# Calculated longitudinal speed of sound, density, lattice parameter a and maximum zone-centre phonon frequency without LO shift of crystals with the antifluorite structure

The table lists the longitudinal speed of sound, density, lattice parameter a and maximum zone-centre phonon frequency without LO shift of 17 crystals with the antifluorite structure, calculated with PBEsol in Quantum ESPRESSO.

```
crystal  longitudinal speed of sound (km/s)  density (g/cm³)   a (Å)  max. phonon at Γ, no LO shift (cm⁻¹)
K2S                                    4.28             1.88  7.3094                                168.91
Na2S                                   5.36             1.88  6.5066                                205.08
Mg2Si                                  7.67             2.01  6.3240                                281.10
Ca2Si                                  6.01             2.02  7.0901                                221.73
K2Se                                   3.53             2.39  7.5851                                124.81
Na2O                                   6.13             2.45  5.5148                                281.35
Mg2C                                   9.02             2.53  5.4206                                404.87
K2Te                                   3.04             2.61  8.0637                                112.44
Li2Se                                  4.93             2.93  5.9467                                351.35
Na2Te                                  3.42             3.02  7.2545                                156.49
Mg2Ge                                  5.90             3.13  6.3625                                253.12
Al2Cu                                  6.68             4.17  5.7181                                287.89
Al2Pt                                  4.92             8.09  5.8925                                298.96
Rh2P                                   6.35             9.53  5.4851                                336.32
Ga2Au                                  3.37             9.95  6.0785                                150.98
Ga2Pt                                  3.87            10.71  5.9204                                170.80
Ir2P                                   5.22            16.29  5.5325                                331.28
```

Where the maximum zone-centre phonon frequency without LO shift is higher, the longitudinal speed of sound tends to be higher as well. Li2Se breaks this tendency: its maximum zone-centre phonon frequency without LO shift is higher than that of Mg2Si (351.35 cm⁻¹ against 281.10 cm⁻¹), yet its longitudinal speed of sound is lower (4.93 km/s against 7.67 km/s). Another exception follows from Al2Pt and Ca2Si. Although Al2Pt has a higher maximum zone-centre phonon frequency without LO shift (298.96 cm⁻¹, against 221.73 cm⁻¹ for Ca2Si), its longitudinal speed of sound is lower: 4.92 km/s against 6.01 km/s. Across Mg2C 9.02 km/s, Mg2Si 7.67 km/s, Mg2Ge 5.90 km/s, where one element moves down its group, the longitudinal speed of sound drops step by step. The mean longitudinal speed of sound is 7.53 km/s among the 3 crystals that contain magnesium and 4.79 km/s among the rest. At 9.02 km/s, the longitudinal speed of sound of Mg2C is the highest. At 3.04 km/s, that of K2Te is the lowest.